### Volume per atom, formation energy and maximum atomic spin moment in a set of crystals of three elements

The volume per atom, formation energy and maximum atomic spin moment shown below were not measured but calculated, with PBE in VASP, for 10 crystals of three elements. The values of mean atomic mass are not outcomes of the calculations but follow from the formula of each crystal.

```
crystal,volume per atom (Å³),mean atomic mass (u),formation energy (eV/atom),max. spin moment of an atom (μB)
HfMnPb (P-62c),19.58,147,0.193,2.69
Ta4Ni9Pt3 (P-6m2),13.38,115,-0.358,0.00
Zn6Al4Fe3 (P6_3/mmc),14.36,51,-0.115,1.69
CaMnSb2 (P4/nmm),25.48,85,-0.476,3.62
Co3Bi2Te2 (C2/m),23.01,121,-0.023,0.61
TaNiAs (Pnma),14.33,105,-0.403,0.00
Fe2Hg5Rh2 (Fmmm),20.08,147,0.215,2.88
Sr8V3Rh2 (P-4m2),34.94,82,0.527,3.15
Zr9Co2As4 (P4/mbm),18.92,83,-0.824,0.00
La2Zn10Ni (I4/mmm),18.80,76,-0.256,0.00
```

The maximum atomic spin moment and the volume per atom generally go up together here: where the maximum atomic spin moment is larger, the volume per atom is usually larger too. Not every pair follows the trend, however. HfMnPb has a larger maximum atomic spin moment than Co3Bi2Te2, with 2.69 μB compared with 0.61 μB, but its volume per atom of 19.58 Å³ is smaller than the 23.01 Å³ of Co3Bi2Te2.

We see the same kind of exception when we compare Zn6Al4Fe3 with Zr9Co2As4. The maximum atomic spin moment of Zn6Al4Fe3 is larger, 1.69 μB rather than 0.00 μB, but its volume per atom is smaller, with 14.36 Å³ for Zn6Al4Fe3 and 18.92 Å³ for Zr9Co2As4. The mean volume per atom is 15.50 Å³ for the 3 crystals that contain nickel and 22.34 Å³ for the crystals that remain.